Computed mean nearest-neighbour distance, formation energy and density of selected crystals of space group Cmc2_1

For 17 crystals of space group Cmc2_1, the mean nearest-neighbour distance, formation energy and density given here were calculated with MACE-MPA-0+D3(BJ), using MACE 0.3.16.

```
crystal   mean nearest-neighbour distance (Å)  formation energy (eV/atom)  density (g/cm³)
SiP                                     2.263                     -0.1523             2.46
RbNaS3                                  2.490                     -0.8650             2.52
Li2GeS3                                 2.260                     -1.0026             2.56
ScHO2                                   1.546                     -2.8322             3.10
AlB2N3                                  1.622                     -1.2260             3.56
Zn2CdS3                                 2.367                     -0.8047             4.42
Ag2GeS3                                 2.311                     -0.2728             4.84
Zn3Se2S                                 2.378                     -0.7413             4.91
Zn3SO2                                  2.040                     -1.2951             5.14
In3As2P                                 2.582                     -0.1948             5.26
Zn3Te2S                                 2.440                     -0.5305             5.34
Zn2CdSe3                                2.491                     -0.6492             5.38
Zn2CdTe3                                2.681                     -0.3733             5.65
Ga3AsN2                                 2.049                     -0.2933             5.99
Zn2CdO3                                 2.022                     -1.4356             6.00
TaAlO4                                  1.845                     -2.9024             6.28
LaTaO4                                  2.032                     -3.4696             7.72
```

The mean nearest-neighbour distance and the formation energy tend to rise together: a larger mean nearest-neighbour distance usually comes with a higher formation energy. Not every pair follows the pattern. For RbNaS3 and Ga3AsN2, the mean nearest-neighbour distances are 2.490 Å and 2.049 Å, so RbNaS3 has the larger mean nearest-neighbour distance, yet the formation energies are -0.8650 eV/atom and -0.2933 eV/atom, and the formation energy of RbNaS3 is the lower one. The mean nearest-neighbour distance is largest for Zn2CdTe3 and smallest for ScHO2, with values of 2.681 Å and 1.546 Å.